I calculated the Debye temperature, bulk modulus and Young's modulus of 15 crystals that contain bromine with PBE in VASP 6.6.1, and the table below lists the results.

| crystal | structure | elastic Debye temperature (K) | bulk modulus (GPa) | Young's modulus (GPa) |
|---|---|---|---|---|
| Cu4Br3Cl | Pm-3m | 163 | 53 | 27.01 |
| AgBr | rock salt | 135 | 39 | 24.09 |
| AlCuAsBr | I2_12_12_1 | 207 | 27 | 34.57 |
| NaLiBrCl | R3m | 241 | 25 | 29.42 |
| Na6BrCl5 | Cmmm | 282 | 23 | 34.70 |
| CsCaIBr2 | P4/mmm | 154 | 18 | 24.18 |
| K2BrCl | P4/mmm | 178 | 17 | 19.30 |
| Na3LiBr3Cl | R3m | 131 | 16 | 9.65 |
| K2Na2PBr | P4mm | 199 | 15 | 19.02 |
| Cs2Rb3KBr6 | Cmmm | 131 | 14 | 17.08 |
| Cs3KBr4 | Im-3m | 128 | 13 | 17.43 |
| CsRbK2I2Br2 | I-4m2 | 119 | 10 | 13.46 |
| Rb2WBr6 | Fm-3m | 105 | 10 | 12.19 |
| Rb2SeBr6 | Fm-3m | 116 | 9 | 12.68 |
| Rb2TeBr6 | Fm-3m | 108 | 9 | 11.64 |

On the whole, the Young's modulus is higher where the Debye temperature is higher. Na3LiBr3Cl does not fit this: its Debye temperature is higher than that of Rb2SeBr6 (131 K against 116 K), yet its Young's modulus is lower (9.65 GPa against 12.68 GPa). Mean Young's modulus: 13.41 GPa over the 5 crystals that contain rubidium, 23.94 GPa over the rest. Na6BrCl5 has the highest Young's modulus in the table, 34.70 GPa, and Na3LiBr3Cl the lowest, 9.65 GPa.